The table lists the formation energy, lattice parameter b and lattice parameter a of 9 crystals of space group P2/m that contain tellurium, calculated with vdW-DF-cx in SIESTA.

| crystal | formation energy (eV/atom) | b (Å) | a (Å) |
|---|---|---|---|
| CaY2Te4 | -1.56 | 4.349 | 7.4381 |
| CaY2Te2Se2 | -1.80 | 4.259 | 7.1376 |
| ZrTiSn2Te8 | -0.44 | 3.923 | 6.4626 |
| ZrTaTe4 | -0.59 | 3.803 | 6.5958 |
| ZrTaTe2S2 | -1.03 | 3.552 | 6.2659 |
| TiPtTe2S2 | -0.76 | 3.513 | 5.9058 |
| TaPtTe2S2 | -0.55 | 3.398 | 5.8316 |
| NbPtTe2S2 | -0.57 | 3.389 | 5.7290 |
| VPtTe2S2 | -0.53 | 3.363 | 5.9840 |

A larger lattice parameter b is mostly accompanied by a larger lattice parameter a. TaPtTe2S2 deviates from this trend: its lattice parameter b (3.398 Å) exceeds that of VPtTe2S2 (3.363 Å), yet its lattice parameter a (5.8316 Å) is smaller than that of VPtTe2S2 (5.9840 Å).